Here we turn to 12 crystals that contain titanium. Their densities of states near the Fermi level, as listed in the table, come from calculations with PBEsol performed in VASP 6.6.1. Before these calculations, all structures were relaxed with PBE. Only the mean atomic mass is independent of the calculations. It is obtained from the formula of each crystal.

```
crystal     structure  mean atomic mass (u)  DOS within 0.2 eV of the Fermi level (states/eV per atom)
ZrTiGe2         P-6m2                  71.1                                                      0.229
HfTiSi4          Amm2                  56.4                                                      0.241
ZrTiNb2N4        C2/m                  47.6                                                      0.343
TiPdSi2        P2_1/m                  52.6                                                      0.359
TiGa3          I4/mmm                  64.3                                                      0.373
TiH2           I4/mmm                  16.6                                                      0.428
Ti2CN           P-3m1                  30.4                                                      0.437
TiMoSi2Ge2         C2                  57.5                                                      0.463
TiTaNb2C3         R3m                  64.4                                                      0.517
Ti2SeS          P-6m2                  51.7                                                      0.599
TiNiSi2Ge2       F222                  51.3                                                      0.611
TiTa2W3          P2/m                 160.2                                                      1.001
```

Across these crystals, density of states near the Fermi level and mean atomic mass appear to vary independently of one another. No crystal in the table exceeds TiTa2W3 in density of states near the Fermi level (1.001 states/eV per atom), and none falls below ZrTiGe2 (0.229 states/eV per atom). Some of the crystals considered here exist only on paper. The calculations say nothing about whether each can be made.